This table gives the effective hole mass and minimum direct gap of 7 crystals that contain cadmium. The figures were calculated, using LDA within VASP 6.6.1. The geometries used here come from an earlier relaxation with PBE.

```
crystal     structure  hole mass (mₑ)  minimum direct gap (eV)
ZnCd4Se5         Imm2             0.1                     0.31
Zn2CdSe2S          Cm             0.2                     0.74
ZnCd4S5          Imm2             0.3                     0.89
Zn2Cd3HgS6       P3m1             0.3                     0.50
Zn3CdSeS3          Cm             0.3                     1.21
BaCdSeO          Cmcm             0.4                     0.86
CsCdI2Cl         Pmmm             0.6                     1.55
```

The effective hole mass and the minimum direct gap tend to rise together: a larger effective hole mass mostly goes with a larger minimum direct gap. Compare BaCdSeO with Zn3CdSeS3. The effective hole mass is 0.4 mₑ for BaCdSeO and 0.3 mₑ for Zn3CdSeS3, so BaCdSeO has the larger effective hole mass, but its minimum direct gap is smaller: 0.86 eV against 1.21 eV. Of the crystals listed, CsCdI2Cl has the largest minimum direct gap (1.55 eV) and ZnCd4Se5 the smallest (0.31 eV). These results do not tell us which of the crystals can be made. Some of them exist only on paper.